Table of density, formation energy and maximum atomic spin moment for crystals of space group P3m1

Below are the density, formation energy and maximum atomic spin moment of 9 crystals of space group P3m1, all calculated with LDA using the unnamed code.

| crystal | density (g/cm³) | formation energy (eV/atom) | max. spin moment of an atom (μB) |
|---|---|---|---|
| V3Co2NiSi3 | 5.959 | −0.3689 | 0.0 |
| Co7Si2Ge2 | 8.355 | −0.3104 | 0.5 |
| Re2TeSe2S | 9.840 | −0.1229 | 0.0 |
| Co3Ni4Sn4 | 9.811 | −0.1032 | 0.0 |
| Fe3CoNiPt | 11.757 | −0.0112 | 2.5 |
| Fe3NiPdPt | 11.943 | 0.0326 | 2.7 |
| Co5NiPd2 | 10.464 | 0.0839 | 1.7 |
| FeCo5Pd2 | 10.321 | 0.0952 | 2.5 |
| Fe3NiPtRu | 12.297 | 0.0962 | 2.4 |

The formation energy is highest for Fe3NiPtRu (0.0962 eV/atom) and lowest for V3Co2NiSi3 (−0.3689 eV/atom). Where the density is higher, the formation energy is mostly higher too.

Against this trend, Fe3CoNiPt has a formation energy of −0.0112 eV/atom, which is lower than the 0.0952 eV/atom of FeCo5Pd2, although its density of 11.757 g/cm³ is higher than the 10.321 g/cm³ of FeCo5Pd2. The 4 crystals that contain iron have a mean formation energy of 0.0532 eV/atom, the others a mean of −0.1643 eV/atom.